Bulk modulus and volume per atom for a set of crystals of space group P1

The table below lists the bulk modulus and volume per atom of 9 crystals of space group P1, all calculated with PET-MAD-S 1.6+D3(BJ) in UPET.

| crystal | bulk modulus (GPa) | volume per atom (Å³) |
|---|---|---|
| YAl6GaIn4N12 | 174.9 | 12.5 |
| TaNbP2 | 172.6 | 15.6 |
| Sc5Ga2InN8 | 142.1 | 13.0 |
| AlGa6InAs4P4 | 71.6 | 21.8 |
| AlGa4Sb3AsP | 59.9 | 25.3 |
| Mo3Se2S4 | 45.8 | 18.8 |
| GaIn2Se3 | 30.5 | 27.6 |
| Nb2Br3Cl5 | 17.3 | 26.3 |
| ZrHfBr7Cl | 12.5 | 31.7 |

In most cases, a crystal with a higher bulk modulus has a smaller volume per atom. For TaNbP2 and Sc5Ga2InN8 the tendency does not hold. With 172.6 GPa, the bulk modulus of TaNbP2 is higher than the 142.1 GPa of Sc5Ga2InN8, yet its volume per atom, 15.6 Å³, is larger than 13.0 Å³.